## Elastic constant C11, bulk modulus, elastic constant C13 and shear modulus of crystals of three elements

Using the unnamed code at the r2SCAN+D3(BJ) level, we obtained the elastic constant C11, bulk modulus, elastic constant C13 and shear modulus of 15 crystals of three elements, as listed below.

| crystal | structure | C11 (GPa) | bulk modulus (GPa) | C13 (GPa) | shear modulus (GPa) |
|---|---|---|---|---|---|
| GaAlN2 | R-3m | 593 | 267.2 | 78 | 196.70 |
| MoSiSn | P3_212 | 293 | 174.2 | 110 | 105.05 |
| MgGeN2 | P3m1 | 276 | 148.5 | 70 | 79.56 |
| ScInN2 | P3m1 | 234 | 144.7 | 112 | 49.71 |
| TaMoS4 | P-6m2 | 218 | 58.5 | 8 | 34.79 |
| Ca6GaN5 | P6_3/mcm | 160 | 81.5 | 32 | 35.96 |
| SrCa2F6 | I4/mmm | 136 | 85.9 | 51 | 40.73 |
| Sr6GaN5 | P6_3/mcm | 127 | 68.7 | 32 | 32.24 |
| Ga4Se3S | P3m1 | 108 | 32.5 | 9 | 20.27 |
| ScSiSe3 | P-31m | 107 | 31.4 | 9 | 19.82 |
| Al4Se3S | P3m1 | 105 | 31.8 | 9 | 19.11 |
| Bi2Sb2S3 | R-3m | 94 | 35.5 | 25 | 20.75 |
| Ga2TeSe | R3m | 90 | 28.0 | 10 | 18.32 |
| CdPSe3 | R-3 | 86 | 28.0 | 9 | 16.34 |
| In4Se3S | P3m1 | 72 | 27.8 | 12 | 15.25 |

GaAlN2 shows the highest elastic constant C11 in the set, 593 GPa, and In4Se3S the lowest, 72 GPa. A higher elastic constant C11 is, for most entries, accompanied by a higher shear modulus. One departure from this trend involves TaMoS4 and SrCa2F6: although the elastic constant C11 of TaMoS4 is higher (218 GPa versus 136 GPa), its shear modulus, 34.79 GPa, is lower than that of SrCa2F6, 40.73 GPa. Averaged over the 5 crystals that contain nitrogen, the elastic constant C11 is 278 GPa. The remaining ones average 131 GPa.